For 19 point defects in crystals that contain titanium we calculated maximum shift of a host atom and density of states near the Fermi level with PBE+D3(BJ), using VASP, and collected the results in the table.

| crystal | crystal structure | defect | max. shift of a host atom (Å) | DOS within 0.4 eV of the Fermi level (states/eV per atom) |
|---|---|---|---|---|
| HfTiSe4 | P-3m1 | Hf vacancy, cell of 23 atoms | 0.045 | 0.50 |
| TiS2 | P-3m1 | Ti interstitial, cell of 28 atoms | 0.102 | 0.40 |
| TiPt3Se7S | Pm | Se vacancy (site 6 of 7), cell of 23 atoms | 0.078 | 0.32 |
| TiMoS4 | P-6m2 | S-on-Mo antisite, cell of 24 atoms | 0.078 | 0.38 |
| TiMo3S8 | P-6m2 | Mo vacancy (site 2 of 2), cell of 35 atoms | 0.073 | 0.38 |
| TiSeS | P3m1 | Ti vacancy, cell of 26 atoms | 0.150 | 0.34 |
| TiPtSe4 | P-3m1 | Se vacancy (next to 3 Pt), cell of 23 atoms | 0.047 | 0.38 |
| TiVI6 | P-31m | I vacancy, cell of 23 atoms | 0.490 | 0.70 |
| TiSn2Se6 | R-3 | Sn-on-Se antisite, cell of 36 atoms | 0.393 | 0.34 |
| ZrTiSe4 | P2/m | Se interstitial, cell of 25 atoms | 0.283 | 0.38 |
| TiMoSe2S2 | P3m1 | Se-on-S antisite (site 4 of 4), cell of 36 atoms | 0.058 | 0.29 |
| TiCl3 | P6_3/mcm | Ti interstitial, cell of 25 atoms | 0.192 | 0.61 |
| LiTi3S6 | P-3m1 | Li vacancy, cell of 39 atoms | 0.040 | 0.32 |
| TiSe2 | CdI2 type | O interstitial, cell of 28 atoms | 0.889 | 0.27 |
| TiMoSe3S | P3m1 | Se-on-Mo antisite, cell of 24 atoms | 0.206 | 0.43 |
| Hf2Ti2TeSe7 | Cm | Hf-on-Ti antisite (site 1 of 2), cell of 24 atoms | 0.075 | 0.27 |
| ZrTiTe2Se2 | P2/m | Zr-on-Ti antisite, −0.8% biaxial strain in the (001) plane, cell of 24 atoms | 0.098 | 0.34 |
| TiTaTe4 | P-3m1 | Ta-on-Te antisite (next to 3 Ta), cell of 24 atoms | 0.364 | 0.58 |
| TiMoSe4 | P-6m2 | Se vacancy (next to 3 Ti), cell of 23 atoms | 0.616 | 0.30 |

The O interstitial in TiSe2 tops the table in maximum shift of a host atom with 0.889 Å, while the Li vacancy in LiTi3S6 comes last with 0.040 Å. The densities of states near the Fermi level do not follow the maximum shifts of a host atom in any recognisable pattern. Averaged over the 8 crystals that contain sulfur, the maximum shift of a host atom is 0.098 Å, against 0.317 Å for the rest.